Calculated mean nearest-neighbour distance and band gap across films with (100) faces that contain oxygen

The values of mean nearest-neighbour distance and band gap in the table come from PBEsol calculations in VASP 6.6.1 on 7 films with (100) faces that contain oxygen.

```
crystal         crystal structure    film  mean nearest-neighbour distance (Å)  band gap (eV)
ZrTiO4(100)                  C2/m  10.1 Å                               1.9631          1.989
CaLi2SiO4(100)              I-42m  10.1 Å                               1.7939          3.919
MgTaNbO6(100)             P-42_1m   4.7 Å                               1.8752          3.061
SiO2(100)                  rutile   8.4 Å                               1.7367          4.675
AlGaO3(100)                  C2/m  17.5 Å                               1.8450          3.141
HfSnO4(100)                  Cmmm   6.8 Å                               1.9998          1.760
TaVO4(100)                  I-4m2   7.7 Å                               1.9120          0.000
```

Of all entries, SiO2(100) has the largest band gap, at 4.675 eV, and TaVO4(100) has the smallest, at 0.000 eV. Where the mean nearest-neighbour distance is larger, the band gap is usually smaller. ZrTiO4(100) and TaVO4(100) run against this tendency: ZrTiO4(100) has the larger mean nearest-neighbour distance of the two (1.9631 Å against 1.9120 Å), yet its band gap, 1.989 eV, is larger than that of TaVO4(100), 0.000 eV.